We calculate the band gaps of 11 crystals that contain titanium with r2SCANh, running VASP, and collect the results in this table. We take the crystal structures from relaxations carried out with r2SCAN. The formula alone fixes the mean atomic mass, so this column is not a calculated result.

```
crystal	mean atomic mass (u)	band gap (eV)
Zr3TiPd4Sn4 (P-43m)	101.84	1.0
Ba2HfTiO6 (P4/mmm)	59.70	3.6
Ba2HfTiO6 (Fm-3m)	59.70	3.7
Ba2TiSnO6 (Fm-3m)	53.72	4.3
La2TiO5 (Pnma)	50.71	4.7
HfTiO4 (Pmmm)	48.39	3.1
Rb2TiCl6 (Fm-3m)	47.94	3.3
NaLaTi2O6 (P4/mmm)	35.36	3.2
Ti3GeO8 (Pmmm)	28.69	2.8
CaTiO3 (Cmcm)	27.19	3.4
TiO2 (P6_222)	26.62	4.8
```

Across these crystals, the band gap and the mean atomic mass do not relate in any obvious pattern.